Below are the mean nearest-neighbour distance and density of 17 crystals of three elements. They were calculated, not measured. The method was PET-MAD-S 1.6, and the program was UPET. The mean atomic mass is not a result of the calculations. It follows from the formula.

```
crystal   structure  mean atomic mass (u)  mean nearest-neighbour distance (Å)  density (g/cm³)
Si3GeO8         P-4                 23.74                               1.6277            2.606
GeSnO4       P6_3mc                 42.56                               1.7461            2.906
Al2BN3        I-4m2                 17.80                               1.7616            3.355
Al3Ga5N8       P3m1                 33.85                               1.9162            5.102
BaW6O18        P6mm                 61.13                               1.9413            7.074
CoAgO2     P6_3/mmc                 49.70                               1.9573            7.614
TiWN             Cm                 81.90                               2.0640           11.298
CdSnO3          R-3                 55.82                               2.0890            7.128
Ta2NbC3        Immm                 81.81                               2.2205           12.168
LaFe2P2      I4/mmm                 62.51                               2.3739            6.477
Pt8Si7Ge         Pm                114.37                               2.4318           12.401
Zr3HfSi8       Imm2                 56.40                               2.5639            5.650
PtTeSe         P3m1                133.88                               2.6075            9.184
ZrHfSe4      P4/nbm                 97.60                               2.6160            6.737
Cd2TeSe        C2/m                107.85                               2.8420            6.962
K2CuAs         Cmcm                 54.17                               2.8582            3.241
CsHgBr3    P6_3/mmc                114.64                               3.0465            5.274
```

Sorted by mean nearest-neighbour distance, the table starts with Si3GeO8 at 1.6277 Å. It ends with CsHgBr3 at 3.0465 Å. Crystals with a higher mean atomic mass mostly have a larger mean nearest-neighbour distance as well.

An exception appears with TiWN and K2CuAs. With 81.90 u, TiWN has the higher mean atomic mass, while K2CuAs has 54.17 u. The mean nearest-neighbour distance of TiWN, 2.0640 Å, is smaller than the 2.8582 Å of K2CuAs. A similar mean atomic mass does not imply a similar mean nearest-neighbour distance. Pt8Si7Ge has 114.37 u and CsHgBr3 has 114.64 u. The mean nearest-neighbour distances are 2.4318 Å and 3.0465 Å.